**Values of formation energy, band gap and density in a set of crystals that contain oxygen**

The table lists the formation energy, band gap and density of 7 crystals that contain oxygen, calculated with PBEsol in the unnamed plane-wave code.

```
crystal   structure  formation energy (eV/atom)  band gap (eV)  density (g/cm³)
Pb4Bi2O      I4/mmm                       -0.23            0.0             10.5
LiNb2O5        Pmmn                       -2.54            0.0              4.7
Sr2SeSO6        P-1                       -2.12            3.5              4.4
SiO2       P4_32_12                       -2.85            5.6              2.2
TiCoO3          R-3                       -2.14            0.0              5.2
NiCuO2       I4_122                       -0.75            0.0              6.3
ZrVO4        Pmc2_1                       -2.80            0.0              3.3
```

The density is highest for Pb4Bi2O, at 10.5 g/cm³, and lowest for SiO2, at 2.2 g/cm³. The density is usually higher where the formation energy is higher. Compared with LiNb2O5, Sr2SeSO6 has a higher formation energy (-2.12 eV/atom versus -2.54 eV/atom) and yet a lower density (4.4 g/cm³ versus 4.7 g/cm³).

As is usual for PBEsol, the calculated band gaps are likely smaller than measured ones.